**Results for crystals of space group Cm that contain selenium: formation energy and mean nearest-neighbour distance**

The table lists the formation energy and mean nearest-neighbour distance of 13 crystals of space group Cm that contain selenium, calculated with PBE+D3(BJ) in GPAW 26.7.0. The column for mean atomic mass was derived from the chemical formula, not calculated.

| crystal | mean atomic mass (u) | formation energy (eV/atom) | mean nearest-neighbour distance (Å) |
|---|---|---|---|
| Zr2TeSe3 | 91 | -1.2315 | 2.708 |
| Mg2Cd2TeSe3 | 80 | -0.7993 | 2.607 |
| GaSbTeSe2 | 95 | -0.2608 | 2.722 |
| ZrSn3Se7S | 86 | -0.5976 | 2.659 |
| ZrHf3Se7S | 101 | -1.3830 | 2.636 |
| Hf3SeS5 | 86 | -1.6406 | 2.546 |
| Ga4Te3Se2S | 85 | -0.2942 | 2.593 |
| Ga4TeSe3 | 80 | -0.4891 | 2.489 |
| Bi3SbTe4Se2 | 142 | -0.2433 | 2.991 |
| ZrHf2TeSe5 | 108 | -1.2497 | 2.680 |
| GeSnSb4Se8 | 94 | -0.2857 | 2.780 |
| Zr2TeSe2S | 83 | -1.3109 | 2.647 |
| Sn2SeS3 | 69 | -0.5043 | 2.603 |

Of all entries, the mean nearest-neighbour distance of Bi3SbTe4Se2 was largest (2.991 Å), and that of Ga4TeSe3 was smallest (2.489 Å). A higher mean atomic mass generally went together with a larger mean nearest-neighbour distance. Against this tendency, the mean nearest-neighbour distance of ZrHf3Se7S (2.636 Å) was smaller than that of Zr2TeSe3 (2.708 Å), even though its mean atomic mass was higher (101 u against 91 u).